10 crystals that contain sulfur were calculated with rVV10 in the unnamed plane-wave code. The table gives their volumes per atom. Unlike the other columns, mean atomic mass follows directly from the formula.

| crystal | volume per atom (Å³) | mean atomic mass (u) |
|---|---|---|
| Zr4Te5S3 (Cm) | 28.81 | 92 |
| GeSnS3 (P2_1/c) | 25.17 | 58 |
| Hf2Sn2SeS7 (P3m1) | 23.63 | 75 |
| TiMoTe2S2 (P3m1) | 23.00 | 77 |
| Ti2Sn2SeS7 (P3m1) | 22.14 | 53 |
| ZrSi3S8 (C2/m) | 19.97 | 36 |
| ZrSi3S8 (P2/m) | 19.82 | 36 |
| Re2Mo2SeS7 (P3m1) | 18.83 | 72 |
| SiS2 (CdI2 type) | 18.66 | 31 |
| H2C3S2 (P2_1/c) | 13.59 | 15 |

Where the mean atomic mass is higher, the volume per atom is usually larger too. Counterexample: TiMoTe2S2, mean atomic mass 77 u, volume per atom 23.00 Å³, against GeSnS3, mean atomic mass 58 u, volume per atom 25.17 Å³. The mean atomic mass is higher for TiMoTe2S2, the volume per atom smaller. The volume per atom ranges from 13.59 Å³ for H2C3S2 to 28.81 Å³ for Zr4Te5S3.